We calculated the bulk modulus, minimum optical phonon frequency and transverse speed of sound of 18 crystals of space group C2/m that contain silicon with SevenNet-0 in SevenNet, and the table collects the results.

| crystal | bulk modulus (GPa) | min. optical phonon at Γ (cm⁻¹) | transverse speed of sound (km/s) |
|---|---|---|---|
| Al2Ga2SiO8 | 171.06 | 105.5 | 4.55 |
| Si2GeSnO8 | 240.07 | 137.7 | 4.93 |
| ZrSi2GeO8 | 228.99 | 114.2 | 5.03 |
| Ti2SiGeO8 | 210.66 | 88.8 | 5.12 |
| Al4SiO8 | 177.06 | 165.5 | 5.33 |
| Ga2In2SiO8 | 152.84 | −119.9 | 3.28 |
| ZrHfSi4 | 146.39 | 84.4 | 3.08 |
| TaVSi4 | 182.76 | 120.8 | 3.06 |
| Mg4SiSnO8 | 142.56 | 141.9 | 4.14 |
| HfSi2GeO8 | 245.08 | 104.1 | 4.58 |
| Cu4SiSnO8 | 134.87 | 67.6 | 2.46 |
| Ba2SiN2Cl2 | 26.76 | 51.2 | 1.71 |
| In4SiO8 | 101.35 | −282.8 | 2.79 |
| Zn4SiSnO8 | 156.33 | 75.0 | 3.13 |
| ZrNbSi4 | 145.06 | 78.2 | 3.11 |
| VMoSi4 | 201.15 | 101.9 | 3.65 |
| W3Mo2Si10 | 214.82 | 66.3 | 2.69 |
| MgSiO3 | 106.73 | 135.9 | 4.77 |

The transverse speed of sound and the minimum optical phonon frequency tend to rise together: a higher transverse speed of sound usually means a higher minimum optical phonon frequency. The tendency does not hold for Ti2SiGeO8 and Mg4SiSnO8. Although Ti2SiGeO8 has the higher transverse speed of sound, 5.12 km/s compared with 4.14 km/s, its minimum optical phonon frequency of 88.8 cm⁻¹ is lower than the 141.9 cm⁻¹ of Mg4SiSnO8. Al4SiO8 has the highest minimum optical phonon frequency in the table, 165.5 cm⁻¹, and In4SiO8 the lowest, −282.8 cm⁻¹.

The phonon table lists imaginary frequencies as negative values. Where such values appear, the structure cannot be stable in the form used for the calculation.